Films that contain oxygen: maximum atomic spin moment and density of states near the Fermi level

The table lists the maximum atomic spin moment and density of states near the Fermi level of 8 films that contain oxygen, calculated with r2SCAN in the unnamed code. The geometries come from an earlier relaxation with PBE.

<table>
<tr><th>crystal</th><th>crystal structure</th><th>film</th><th>max. spin moment of an atom (μB)</th><th>DOS within 0.2 eV of the Fermi level (states/eV per atom)</th></tr>
<tr><td>SrEuO2(110)</td><td>P4/mmm</td><td>7.7 Å</td><td>6.7</td><td>0.456</td></tr>
<tr><td>Hf3V3Se4O8(110)</td><td>–</td><td>7 Å, Se at the surface</td><td>1.6</td><td>0.340</td></tr>
<tr><td>VO2(100)</td><td>P4_2/mnm</td><td>6.9 Å</td><td>1.2</td><td>0.369</td></tr>
<tr><td>TiRuO4(010)</td><td>Cmmm</td><td>13.3 Å</td><td>1.1</td><td>0.314</td></tr>
<tr><td>LiLaVO4(100)</td><td>P4/nmm</td><td>7.6 Å</td><td>0.8</td><td>0.184</td></tr>
<tr><td>Cu3SO2(101)</td><td>–</td><td>8 Å, S at the surface</td><td>0.5</td><td>0.300</td></tr>
<tr><td>Cu3SeO2(101)</td><td>–</td><td>8 Å, Se at the surface</td><td>0.5</td><td>0.327</td></tr>
<tr><td>BaSrCuO3(100)</td><td>Pmmn</td><td>7.4 Å</td><td>0.1</td><td>0.198</td></tr>
</table>

In the table, SrEuO2(110) has the largest maximum atomic spin moment, at 6.7 μB, and BaSrCuO3(100) has the smallest maximum atomic spin moment, at 0.1 μB. Crystals with a larger maximum atomic spin moment mostly have a higher density of states near the Fermi level as well. Compare LiLaVO4(100) with Cu3SO2(101): the maximum atomic spin moment is 0.8 μB and 0.5 μB, so LiLaVO4(100) has the larger maximum atomic spin moment. The density of states near the Fermi level of LiLaVO4(100) (0.184 states/eV per atom) is nevertheless lower than that of Cu3SO2(101) (0.300 states/eV per atom). For the 3 crystals that contain copper, the maximum atomic spin moment averages 0.4 μB, compared with 2.3 μB for all others.